We calculate the volume per atom and density of 9 crystals of two elements with PBE, running VASP 6.6.1, and collect the results in this table. The mean atomic mass does not come from the calculations. It follows directly from the formula.

\begin{tabular}{lrrrr}
\hline
crystal & structure & mean atomic mass (u) & volume per atom (Å³) & density (g/cm³) \\
\hline
TaBe & CsCl type & 95 & 13.42 & 11.75 \\
Ru3Te & Cu3Au type & 108 & 15.47 & 11.56 \\
AlCu3 & Pmmm & 54 & 12.65 & 7.14 \\
CeO2 & R3m & 57 & 13.60 & 7.01 \\
Ga2H & P6/mmm & 47 & 14.38 & 5.40 \\
Ge2Se3 & R-3c & 76 & 24.02 & 5.28 \\
NiSi2 & P4/mmm & 38 & 13.88 & 4.58 \\
NaF & Pm-3n & 21 & 20.95 & 1.66 \\
ZrCl5 & P-43m & 45 & 49.00 & 1.52 \\
\hline
\end{tabular}

AlCu3 shows the smallest volume per atom (12.65 Å³), while ZrCl5 shows the largest (49.00 Å³). As a rule, though not without exceptions, the density is lower where the volume per atom is larger. Ru3Te and CeO2 run against this tendency: Ru3Te has the larger volume per atom (15.47 Å³ against 13.60 Å³), yet its density is higher (11.56 g/cm³ against 7.01 g/cm³). Ru3Te is denser than CeO2 despite taking more volume per atom. The reason is the mean atomic mass, 108 u for Ru3Te against 57 u for CeO2. With volumes per atom of 13.42 Å³ and 13.60 Å³, TaBe and CeO2 are almost alike in this respect. Their densities, 11.75 g/cm³ and 7.01 g/cm³, are not.